Using UPET 0.3.1 with PET-MAD-S 1.6, we computed the longitudinal speed of sound and Young's modulus of 14 crystals that contain indium. The table gives the values.

| crystal | longitudinal speed of sound (km/s) | Young's modulus (GPa) |
|---|---|---|
| InCuAgSn (Pm) | 3.1 | 34.21 |
| LiInSe2 (P3m1) | 3.3 | 34.84 |
| Sr4AlIn3Sn4 (P3m1) | 3.6 | 58.07 |
| In3SbAsP (Imm2) | 4.0 | 65.51 |
| AlInBSb3 (Cm) | 4.4 | 84.38 |
| In2Cu2SeS3 (C2) | 4.4 | 62.57 |
| In2CuAsS2 (I-4m2) | 4.4 | 69.09 |
| Al5InSb2As4 (Pm) | 4.9 | 81.16 |
| GaIn3P4 (Pm) | 5.0 | 89.07 |
| Al5InSbAs3P2 (Cm) | 5.5 | 92.59 |
| Al2GaIn2P5 (Cm) | 5.8 | 100.72 |
| InWO3 (cubic perovskite) | 6.2 | 256.11 |
| ScInN2 (C2/m) | 7.3 | 295.36 |
| Sc3In2N5 (I4/mmm) | 7.7 | 314.96 |

Sc3In2N5 came out with the highest longitudinal speed of sound, 7.7 km/s, while InCuAgSn had the lowest longitudinal speed of sound, 3.1 km/s. There was a general trend in the table for the Young's modulus to be higher when the longitudinal speed of sound was higher. The trend did not hold for In2Cu2SeS3 and In3SbAsP: In2Cu2SeS3 had the higher longitudinal speed of sound (4.4 km/s, against 4.0 km/s for In3SbAsP), but its Young's modulus, 62.57 GPa, was lower than that of In3SbAsP, 65.51 GPa. The mean longitudinal speed of sound was 4.0 km/s among the 3 crystals that contain copper and 5.2 km/s among the rest. These calculations said nothing about whether each crystal can be made. Some are known only on paper.